Crystals that contain caesium: band gap and effective electron mass

The table below lists the band gap and effective electron mass of 10 crystals that contain caesium, all calculated with TPSS in Quantum ESPRESSO. The crystal structures used here had been relaxed beforehand with r2SCAN.

```
crystal           structure  band gap (eV)  electron mass (mₑ)
CsCuCl2                Cmcm           2.22               0.360
CsS                   P-62m           1.91               0.620
CsK5S6                 Amm2           1.81               0.534
Cs2TiCl6              Fm-3m           2.47               3.087
Cs5KS6                 Amm2           1.92               0.604
CsKNaYCl6             F-43m           5.37               1.552
Cs3MgBr5             I4/mcm           4.31               0.362
CsKS2                 P-62m           1.93               0.574
CsICl2                 R-3m           2.41               1.083
CsCaBr3    cubic perovskite           4.80               0.341
```

No clear trend links the band gap to the effective electron mass among the entries listed.